### Table of surface energy relative to the bulk and H2, minimum direct gap and electron affinity for films that contain tin

Listed here are the surface energy relative to the bulk and H2, minimum direct gap and electron affinity of 7 films that contain tin. All values were obtained from PBEsol calculations run in Quantum ESPRESSO 7.5.

\begin{tabular}{lrrrrr}
\hline
crystal & crystal structure & film & surface energy against bulk and H2 (J/m²) & minimum direct gap (eV) & electron affinity (eV) \\
\hline
SnC(110) & zinc blende & 3.6 Å, H-capped & -0.259 & 3.3 & 2.061 \\
Si3Ge2Sn(11-20) & P3m1 & 4.0 Å, H-capped & 0.213 & 2.0 & 3.021 \\
Si3Sn(11-20) & P3m1 & 8.0 Å, H-capped & 0.132 & 1.9 & 3.250 \\
Si7Sn(010) & Cmm2 & 4.8 Å, H-capped & 0.379 & 1.6 & 4.073 \\
SiSn(110) & zinc blende & 6.4 Å, H-capped & 0.289 & 1.4 & 3.273 \\
Si3GeSn2(100) & I-4m2 & 4.1 Å, H-capped & 0.265 & 1.4 & 3.495 \\
GeSn(10-10) & wurtzite & 3.7 Å, H-capped & 0.318 & 1.3 & 3.533 \\
\hline
\end{tabular}

The smallest minimum direct gap is obtained for GeSn(10-10) (1.3 eV) and the largest minimum direct gap for SnC(110) (3.3 eV). Where a crystal has a larger electron affinity than another, its minimum direct gap is in most cases smaller. A counterexample is given by Si7Sn(010) and SiSn(110). Although Si7Sn(010) has the larger electron affinity (4.073 eV against 3.273 eV), a larger minimum direct gap is obtained for it (1.6 eV against 1.4 eV).